# Point defects in crystals that contain oxygen: maximum shift of a host atom and defect formation energy

For 8 point defects in crystals that contain oxygen, the maximum shift of a host atom and defect formation energy were calculated with LDA using SIESTA. The results are given in the table.

| crystal | crystal structure | defect | max. shift of a host atom (Å) | defect formation energy (eV) |
|---|---|---|---|---|
| Ba3Zr2O7 | I4/mmm | O vacancy (site 2 of 3), cell of 23 atoms | 0.040 | 7.06 |
| WMoO4 | P-6m2 | Mo vacancy, cell of 23 atoms | 0.131 | 7.01 |
| SnO2 | P4_2/mnm | Sn vacancy, cell of 23 atoms | 0.052 | 6.80 |
| HfSnO4 | Cmmm | Sn vacancy, cell of 23 atoms | 0.588 | 12.31 |
| Li3ClO | Pm-3m | Cl vacancy, cell of 39 atoms | 0.010 | 5.46 |
| Si3SnO8 | Cmmm | Si vacancy (site 1 of 2), cell of 23 atoms | 0.249 | 13.67 |
| LiInO | P4/mmm | In vacancy, cell of 23 atoms | 0.488 | 1.37 |
| Mg2ZnCdO4 | P3m1 | Zn vacancy, cell of 31 atoms | 0.198 | 6.59 |

The largest maximum shift of a host atom in the table is found for the Sn vacancy in HfSnO4, with 0.588 Å. The smallest maximum shift of a host atom is that of the Cl vacancy in Li3ClO, with 0.010 Å. Within this table, the maximum shift of a host atom cannot be inferred from the defect formation energy. The two show no clear trend. All defects are neutral, and their energies refer to atoms exchanged with the pure elements.